A table of crystals that contain indium and their transverse speed of sound, mean nearest-neighbour distance, shear modulus and Poisson's ratio

The table lists 14 crystals that contain indium. For each one it gives the transverse speed of sound, mean nearest-neighbour distance, shear modulus and Poisson's ratio. All values were calculated with LDA in SIESTA.

| crystal | structure | transverse speed of sound (km/s) | mean nearest-neighbour distance (Å) | shear modulus (GPa) | Poisson's ratio |
|---|---|---|---|---|---|
| InBi | zinc blende | 1.48 | 2.890 | 15.79 | 0.3258 |
| In2BiSb | P-4m2 | 1.65 | 2.836 | 17.91 | 0.3174 |
| GaInBiAs | R3m | 1.90 | 2.564 | 23.93 | 0.2994 |
| In3CuP2Te2 | P-4m2 | 2.16 | 2.540 | 26.11 | 0.3192 |
| InAlSb2 | R3m | 2.28 | 2.685 | 26.64 | 0.2816 |
| In2AsP | R3m | 2.41 | 2.560 | 30.54 | 0.2941 |
| GaInAs2 | P4/mmm | 2.19 | 2.742 | 32.22 | 0.3167 |
| InBP2 | P-4m2 | 3.61 | 2.160 | 58.54 | 0.2658 |
| GaInN2 | P-4m2 | 3.25 | 2.005 | 70.99 | 0.3077 |
| ScInO3 | R3c | 3.53 | 2.056 | 72.32 | 0.3274 |
| AlInO3 | R3m | 3.97 | 1.923 | 92.87 | 0.3038 |
| YSc2InN4 | P4/mmm | 4.70 | 2.258 | 131.68 | 0.2279 |
| YSc2InN4 | I-4m2 | 4.70 | 2.222 | 132.25 | 0.2266 |
| Sc3InN4 | Pm-3m | 5.17 | 2.246 | 149.36 | 0.2204 |

At the top for transverse speed of sound stands Sc3InN4, with 5.17 km/s. At the bottom stands InBi, with 1.48 km/s. As a rule, the shear modulus goes up with the transverse speed of sound. It is a tendency, not a law. The tendency does not hold for InAlSb2 and GaInAs2. With 2.28 km/s against 2.19 km/s, InAlSb2 has the higher transverse speed of sound, but with 26.64 GPa against 32.22 GPa, its shear modulus is lower. On average, the transverse speed of sound is 4.53 km/s for the 4 crystals that contain scandium, and 2.49 km/s for the others.